Calculated density, formation energy and volume per atom of crystals that contain oxygen

Calculated density, formation energy and volume per atom are given for 11 crystals that contain oxygen. The calculations used PW91 and were run in SIESTA 5.4.2. Mean atomic masses follow from the formula of each crystal and are not results of the calculations.

| crystal | structure | density (g/cm³) | formation energy (eV/atom) | volume per atom (Å³) | mean atomic mass (u) |
|---|---|---|---|---|---|
| Ti3GeO8 | Pmmm | 4.5 | -2.76 | 10.512 | 29 |
| YScO3 | R3c | 4.6 | -3.67 | 13.048 | 36 |
| Sr2ScVO6 | I4/m | 4.9 | -3.17 | 12.471 | 37 |
| Al2GaInO6 | Cm | 5.0 | -2.32 | 11.216 | 33 |
| MgZnO2 | R-3m | 5.1 | -2.16 | 9.919 | 30 |
| Sr2ZrTiO6 | P4/mcc | 5.2 | -3.39 | 13.226 | 41 |
| MgZnGa4O8 | F-43m | 5.4 | -2.00 | 10.899 | 35 |
| SrCaSn2O6 | P4/mmm | 5.5 | -2.13 | 13.907 | 46 |
| BaPb3S2O10 | Cm | 6.0 | -1.58 | 17.142 | 61 |
| TaInO4 | P2/c | 7.9 | -2.39 | 12.565 | 60 |
| Lu2O3 | P-3m1 | 10.1 | -3.58 | 13.043 | 80 |

- In this table the density is highest for Lu2O3 and lowest for Ti3GeO8, with values of 10.1 g/cm³ and 4.5 g/cm³.
- The mean atomic mass and the density broadly rise together: a higher mean atomic mass usually comes with a higher density.
- The tendency does not hold for YScO3 compared with MgZnO2. With a higher mean atomic mass (36 u, against 30 u for MgZnO2), YScO3 has a lower density, 4.6 g/cm³ against 5.1 g/cm³.
- Despite its heavier atoms, YScO3 has the lower density. Its atoms take up more room (13.048 Å³ against 9.919 Å³ for MgZnO2), and density is mean atomic mass divided by volume per atom.